## Computed values of maximum zone-centre phonon frequency without LO shift and Young's modulus: crystals of two elements

Values of maximum zone-centre phonon frequency without LO shift and Young's modulus are given for 10 crystals of two elements. All were calculated with GFN1-xTB in tblite.

| crystal | structure | max. phonon at Γ, no LO shift (cm⁻¹) | Young's modulus (GPa) |
|---|---|---|---|
| CrW7 | C2/m | 256.06 | 344.12 |
| V4C3 | Cmmm | 535.95 | 212.64 |
| TiC | P6_3/mmc | 557.68 | 111.85 |
| Si3Sn | R3m | 457.89 | 84.44 |
| AlAs | zinc blende | 337.55 | 72.47 |
| Ge4Sn | R3m | 247.86 | 71.10 |
| SiGe7 | Amm2 | 310.00 | 69.39 |
| Ge3Sn2 | Cm | 263.62 | 68.92 |
| Si5Sn3 | P-43m | 436.25 | 68.90 |
| Ge3C | P-6m2 | 777.09 | 51.47 |

Across the table, the maximum zone-centre phonon frequency without LO shift ranges from 247.86 cm⁻¹ for Ge4Sn to 777.09 cm⁻¹ for Ge3C. Sorting the entries by maximum zone-centre phonon frequency without LO shift does not bring the Young's modulus into any clear order.